Computed mean nearest-neighbour distance and density of selected crystals of three elements

The mean nearest-neighbour distance and density shown for the following 10 crystals of three elements were obtained by calculation, with PET-OMAD-S as the method and UPET 0.3.1 as the code. The mean atomic mass is not a result of the calculations. It follows directly from the formula.

| crystal | structure | mean nearest-neighbour distance (Å) | mean atomic mass (u) | density (g/cm³) |
|---|---|---|---|---|
| Hf3As2S3 | P-62m | 2.56 | 97.7 | 8.18 |
| Al3InAs4 | P-43m | 2.49 | 61.9 | 4.27 |
| Al2AsN | F-43m | 2.09 | 35.7 | 3.65 |
| Al3GaIr4 | Im-3m | 2.59 | 114.9 | 14.19 |
| Ti2BrN | P-6m2 | 2.29 | 47.4 | 5.95 |
| SiGe2Pb | Ima2 | 2.49 | 95.1 | 6.08 |
| Y3GaN4 | Pm | 2.12 | 49.1 | 5.22 |
| InB3P4 | P-43m | 2.09 | 33.9 | 3.85 |
| SiGeO4 | P6_3 | 1.64 | 27.5 | 2.74 |
| TiSnO3 | Amm2 | 1.92 | 42.9 | 5.76 |

As a rule, the mean atomic mass is higher where the mean nearest-neighbour distance is larger, though the trend is not strict. For InB3P4 and TiSnO3, the relation is reversed. The mean nearest-neighbour distance of InB3P4 is larger (2.09 Å against 1.92 Å), but its mean atomic mass is lower (33.9 u against 42.9 u). At 2.59 Å, the mean nearest-neighbour distance of Al3GaIr4 is the largest in the set. At the other end is SiGeO4, with 1.64 Å.